Below are 8 crystals of space group P4/mmm. The columns give their net spin moments per atom. These values come from PW91 calculations in VASP. The geometry of each crystal was first relaxed with PBE. Mean atomic mass is taken from the formula. It is not part of the computed results.

| crystal | net moment per atom (μB) | mean atomic mass (u) |
|---|---|---|
| Ca2TiMnO6 | 0.298 | 28 |
| Ba2VAlSe6 | 0.068 | 83 |
| ScTaCo2 | 0.275 | 86 |
| Ca2TiCrO6 | 0.199 | 28 |
| BaCaMn2O6 | 0.599 | 38 |
| Sr2ZrRuO6 | 0.157 | 46 |
| Co2AuSn | 0.306 | 108 |
| Ba2RuSnO6 | 0.203 | 59 |

There is no clear trend of the mean atomic mass with the net spin moment per atom in this table. Of all crystals here, BaCaMn2O6 has the largest net spin moment per atom. Its value is 0.599 μB. The smallest net spin moment per atom is that of Ba2VAlSe6, at 0.068 μB.